# Maximum atomic spin moment, degree of spin polarisation near the Fermi level and mean nearest-neighbour distance of crystals that contain oxygen

The table gives calculated values of the maximum atomic spin moment, degree of spin polarisation near the Fermi level and mean nearest-neighbour distance for 6 crystals that contain oxygen. The calculations were done in VASP with PBE.

| crystal | structure | max. spin moment of an atom (μB) | degree of spin polarisation (%) | mean nearest-neighbour distance (Å) |
|---|---|---|---|---|
| CaVSeO2 | Amm2 | 1.0 | 86.43 | 2.13 |
| Li2VInO4 | P2/m | 1.8 | 100.00 | 2.11 |
| TaMoO4 | Cmmm | 2.2 | 62.11 | 2.03 |
| LaYFe2O6 | R32 | 2.8 | 67.95 | 2.04 |
| MnBiO3 | P4mm | 3.6 | 79.39 | 2.04 |
| Ba2TaMnO6 | P4/mmm | 3.7 | 97.83 | 2.16 |

Among these crystals, the mean nearest-neighbour distance is largest for Ba2TaMnO6 (2.16 Å) and smallest for TaMoO4 (2.03 Å). When the crystals are compared, those with a higher degree of spin polarisation near the Fermi level usually also show a larger mean nearest-neighbour distance, though there may be exceptions. An exception is Li2VInO4: its degree of spin polarisation near the Fermi level is higher than that of CaVSeO2 (100.00 % against 86.43 %), yet its mean nearest-neighbour distance is smaller (2.11 Å against 2.13 Å).